This table holds calculated band gaps for 8 crystals that contain oxygen. The method is HSEsol, and the program is the unnamed code. Before these calculations, the structures had been relaxed with PBE. Mean atomic mass is given for reference. It is determined by the formula, not computed. Some of these crystals exist only on paper, and calculations like these do not tell whether all of them can be made.

<table>
<tr><th>crystal</th><th>structure</th><th>band gap (eV)</th><th>mean atomic mass (u)</th></tr>
<tr><td>Te2SO9</td><td>Cmmm</td><td>0.00</td><td>35.94</td></tr>
<tr><td>Sc2Al3CuO8</td><td>P1</td><td>3.38</td><td>25.89</td></tr>
<tr><td>SrRuO3</td><td>Imma</td><td>0.00</td><td>47.34</td></tr>
<tr><td>HfTiO4</td><td>P-3m1</td><td>5.02</td><td>48.39</td></tr>
<tr><td>La2ScAlO6</td><td>P4/mmm</td><td>4.22</td><td>44.58</td></tr>
<tr><td>Y2HfTiO7</td><td>Cm</td><td>4.34</td><td>46.92</td></tr>
<tr><td>Mg4ZnO5</td><td>I4/m</td><td>4.84</td><td>24.26</td></tr>
<tr><td>MgO</td><td>wurtzite</td><td>4.90</td><td>20.15</td></tr>
</table>

Between the band gap and the mean atomic mass there is no clear pattern here.